Crystals of space group R3m: elastic constant C12, Poisson's ratio and minimum optical phonon frequency

We list 11 crystals of space group R3m in the table below. Each row shows the elastic constant C12, Poisson's ratio and minimum optical phonon frequency of one crystal. These values were computed with PET-OMAD-S in UPET 0.3.1.

| crystal | C12 (GPa) | Poisson's ratio | min. optical phonon at Γ (cm⁻¹) |
|---|---|---|---|
| NbVBC | 155 | 0.25 | 191.0 |
| TiTaVC2 | 96 | 0.26 | 135.2 |
| HfVMoC2 | 111 | 0.30 | 99.2 |
| CuSiAsS | 61 | 0.30 | 66.0 |
| Mo2Si5C7 | 126 | 0.30 | 62.8 |
| ZnAlSbTe | 31 | 0.27 | 47.2 |
| InAg3Au | 96 | 0.37 | 43.0 |
| ScAlSb2 | 31 | 0.42 | 29.7 |
| Mg4Te2SeS | 33 | 0.35 | 29.6 |
| AgInTe2 | 38 | 0.38 | 24.7 |
| ZrZnSb2 | 44 | 0.47 | 21.3 |

- In most cases, the crystal with the higher minimum optical phonon frequency also has the higher elastic constant C12.
- ZnAlSbTe and ZrZnSb2 go against this tendency. The minimum optical phonon frequency of ZnAlSbTe is higher, at 47.2 cm⁻¹ against 21.3 cm⁻¹. Yet its elastic constant C12 is lower, at 31 GPa against 44 GPa.
- Another counterexample involves TiTaVC2 and Mo2Si5C7. Of the two, TiTaVC2 has the higher minimum optical phonon frequency: 135.2 cm⁻¹, while Mo2Si5C7 has 62.8 cm⁻¹. Still, TiTaVC2 has an elastic constant C12 of 96 GPa, which is lower than the 126 GPa of Mo2Si5C7.
- Consider the 4 crystals that contain carbon. Their elastic constant C12 has a mean of 122 GPa. The other crystals have a mean elastic constant C12 of 48 GPa.